The table lists work function and surface energy for 12 films with (11-20) faces. All values were calculated at the PBE level with CP2K.

```
crystal          crystal structure   film  work function (eV)  surface energy (J/m²)
Pb5TeS4(11-20)                R-3m  6.5 Å                4.21                  0.502
AuPdSn2(11-20)               P-3m1  4.2 Å                4.20                  0.575
CrSb(11-20)              NiAs type  4.0 Å                5.21                  0.664
Si2Ge3C3(11-20)               P3m1  8.2 Å                4.40                  0.704
LaScH4(11-20)                 R-3m  7.3 Å                1.98                  0.712
AgAu(11-20)                   R-3m  5.9 Å                4.54                  0.964
AuPd(11-20)                   R-3m  4.3 Å                5.01                  1.344
TiAl(11-20)                WC type  7.2 Å                3.42                  1.521
AlB2(11-20)                 P6/mmm  7.5 Å                4.88                  2.111
TaNbAsP(11-20)                P3m1  8.4 Å                4.25                  2.182
Zr2CS(11-20)              P6_3/mmc  8.6 Å                3.25                  2.234
TaWMo(11-20)                  P3m1  6.8 Å                4.70                  3.028
```

Work function and surface energy show no clear relation in this table. Pb5TeS4(11-20) and TaNbAsP(11-20) have nearly the same work function (4.21 eV and 4.25 eV) but clearly different surface energy (0.502 J/m² and 2.182 J/m²). Of all entries, TaWMo(11-20) has the highest surface energy, at 3.028 J/m², and Pb5TeS4(11-20) the lowest, at 0.502 J/m².